A table of calculated density and volume per atom for crystals that contain nickel

We calculated the density and volume per atom of 6 crystals that contain nickel with BLYP, using the unnamed code, and collected the results in the table below. Unlike the other columns, the mean atomic mass was derived from the formula rather than calculated.

```
crystal           density (g/cm³)  mean atomic mass (u)  volume per atom (Å³)
AlNi (CsCl type)              5.7                    43                  12.5
NiPt (P4/mmm)                14.8                   127                  14.2
ZnNi (P4/mmm)                 8.1                    62                  12.8
BeNi (CsCl type)              6.1                    34                   9.2
TiNi (CsCl type)              6.3                    53                  14.1
NiO (rock salt)               6.3                    37                   9.8
```

A higher mean atomic mass was, as a rule, accompanied by a larger volume per atom. The tendency did not hold for ZnNi compared with TiNi: with a higher mean atomic mass (62 u against 53 u), ZnNi had a smaller volume per atom, 12.8 Å³ against 14.1 Å³. The calculations placed NiPt at the top of the range in volume per atom, with 14.2 Å³, and BeNi at the bottom, with 9.2 Å³.